### Crystals of two elements: calculated degree of spin polarisation near the Fermi level and maximum atomic spin moment

Using PBEsol in FLEUR, we calculate the degree of spin polarisation near the Fermi level and maximum atomic spin moment for each of 13 crystals of two elements. The table shows the values.

```
crystal   structure  degree of spin polarisation (%)  max. spin moment of an atom (μB)
CeSi           Pnma                            46.71                               0.4
Co3Sn2         R-3m                            50.97                               0.5
NiPt3    Cu3Au type                            42.96                               0.7
CoW3          Fm-3m                            10.69                               1.1
Co3As         Pm-3n                            74.79                               1.4
CrIr3    Cu3Au type                            40.63                               1.6
Co4Ni          C2/m                            72.40                               1.7
Co2Ni        I4/mcm                            73.63                               1.8
FeNi2        I4/mmm                            49.22                               2.5
ErP       rock salt                            95.94                               2.7
NdPt3    Cu3Au type                            90.32                               2.9
FeAu3    Cu3Au type                            81.37                               3.1
FeO       rock salt                            94.21                               3.6
```

CoW3 gives the lowest degree of spin polarisation near the Fermi level we find in this table, 10.69 %, while ErP gives the highest degree of spin polarisation near the Fermi level, 95.94 %. Sorting the rows by maximum atomic spin moment shows that the degree of spin polarisation near the Fermi level mostly grows along with it, so a larger maximum atomic spin moment tends to mean a higher degree of spin polarisation near the Fermi level. The tendency does not hold for CrIr3 and Co3Sn2. Although CrIr3 has the larger maximum atomic spin moment of the two, 1.6 μB against 0.5 μB, its degree of spin polarisation near the Fermi level of 40.63 % is lower than the 50.97 % of Co3Sn2.